What you see in the table are the bulk modulus, Debye temperature and density of 12 crystals of space group P-4m2, calculated with SevenNet-0 using SevenNet 0.13.0.

| crystal | bulk modulus (GPa) | elastic Debye temperature (K) | density (g/cm³) |
|---|---|---|---|
| InBN2 | 171 | 471 | 6.2 |
| Si3Ge | 82 | 436 | 3.1 |
| ScInN2 | 129 | 409 | 5.1 |
| MoSiC2 | 188 | 392 | 5.3 |
| TaSiC2 | 154 | 367 | 7.9 |
| TaCo3Rh3W | 217 | 289 | 13.1 |
| CrPt2W5 | 309 | 243 | 18.1 |
| TaCo3Ru3Mo | 217 | 239 | 11.7 |
| GaInAs2 | 48 | 223 | 5.2 |
| Zr2HfTiSe8 | 98 | 201 | 6.2 |
| In2SbAs | 40 | 163 | 5.4 |
| CuPTe2 | 39 | 118 | 5.5 |

In general, a higher density comes with a higher bulk modulus in this table, with some exceptions. One pair that breaks the pattern is CuPTe2 and ScInN2. The density of CuPTe2 is 5.5 g/cm³ and that of ScInN2 is 5.1 g/cm³, yet the bulk modulus of CuPTe2, 39 GPa, is lower than the 129 GPa of ScInN2. A quick split helps here: the 3 crystals that contain tantalum come to 196 GPa in mean bulk modulus, the others to 123 GPa.